# Calculated maximum gap near the Fermi level and distance to the site's neighbours of carbon-doped crystals

Below are 9 carbon-doped crystals. Their maximum gap near the Fermi level and distance to the site's neighbours were calculated with LDA. The program was VASP 6.6.1.

| crystal | crystal structure | defect | max. gap near the Fermi level (eV) | mean distance to neighbours (Å) |
|---|---|---|---|---|
| BN | I-4m2 | C-doped, −2% biaxial strain in the (001) plane, cell of 32 atoms | 3.82 | 1.56 |
| AlB5N6 | Cm | C-doped, cell of 48 atoms | 4.27 | 1.61 |
| MgSiN2 | Pna2_1 | C-doped, cell of 32 atoms | 3.42 | 1.82 |
| GaAlN2 | P-4m2 | C-doped, cell of 32 atoms | 2.56 | 1.94 |
| Ga3AlN4 | P3m1 | C-doped, cell of 32 atoms | 2.25 | 1.94 |
| Al4AsP3 | Amm2 | C-doped, −1.2% biaxial strain in the (001) plane, cell of 32 atoms | 1.25 | 1.98 |
| GaAs | wurtzite | C-doped, cell of 36 atoms | 0.44 | 2.01 |
| MgGeN2 | Pna2_1 | C-doped, cell of 32 atoms | 2.21 | 2.02 |
| ScGaN2 | R-3m | C-doped, cell of 28 atoms | 1.07 | 2.17 |

Compare the distance to the site's neighbours with the maximum gap near the Fermi level. Where the distance to the site's neighbours is larger, the maximum gap near the Fermi level tends to be smaller. The tendency does not hold for C-doped AlB5N6 and C-doped BN. The distance to the site's neighbours of C-doped AlB5N6 is 1.61 Å, that of C-doped BN is 1.56 Å. The maximum gap near the Fermi level of C-doped AlB5N6 is 4.27 eV, that of C-doped BN is 3.82 eV, so it is larger for C-doped AlB5N6. C-doped AlB5N6 has the largest maximum gap near the Fermi level, with 4.27 eV. C-doped GaAs has the smallest, with 0.44 eV. A similar distance to the site's neighbours does not mean a similar maximum gap near the Fermi level. C-doped GaAs and C-doped MgGeN2 show this. Their distances to the site's neighbours are 2.01 Å and 2.02 Å, their maximum gaps near the Fermi level 0.44 eV and 2.21 eV.